Listed are 9 point defects in crystals that contain oxygen with their maximum gap near the Fermi level and maximum atomic spin moment, each calculated with PBE in VASP.

| crystal | crystal structure | defect | max. gap near the Fermi level (eV) | max. spin moment of an atom (μB) |
|---|---|---|---|---|
| NaCoO2 | R-3m | 7.14% Cl | 0.52 | 0.288 |
| AlGaO3 | R32 | Zn-doped, cell of 40 atoms | 3.52 | 0.095 |
| MgZnO2 | Pm | Li-doped, cell of 24 atoms | 2.62 | 0.135 |
| Mg2TiGeO6 | R3 | Mg-on-Ti antisite, cell of 40 atoms | 3.20 | 0.179 |
| Na2FeO4 | Cmcm | O vacancy (4-fold site), cell of 27 atoms | 0.39 | 1.602 |
| GeSnO4 | Pmn2_1 | Sn vacancy, cell of 23 atoms | 0.54 | 0.594 |
| SnO2 | P3_121 | 11.1% Ga | 1.76 | 0.193 |
| YAgO2 | P6_3/mmc | Hg-doped, +1.2% biaxial strain in the (0001) plane, cell of 32 atoms | 1.35 | 0.252 |
| NaLiNb2O6 | R3 | Li vacancy, cell of 39 atoms | 2.99 | 0.064 |

- As a tendency, crystals whose maximum gap near the Fermi level is larger have a smaller maximum atomic spin moment.
- The tendency does not hold for Zn-doped AlGaO3 and the Li vacancy in NaLiNb2O6: the maximum gap near the Fermi level of Zn-doped AlGaO3 is larger (3.52 eV against 2.99 eV), but its maximum atomic spin moment, 0.095 μB, is larger than that of the Li vacancy in NaLiNb2O6, 0.064 μB.
- No crystal in the table exceeds the maximum gap near the Fermi level of Zn-doped AlGaO3 (3.52 eV), and none falls below that of the O vacancy in Na2FeO4 (0.39 eV).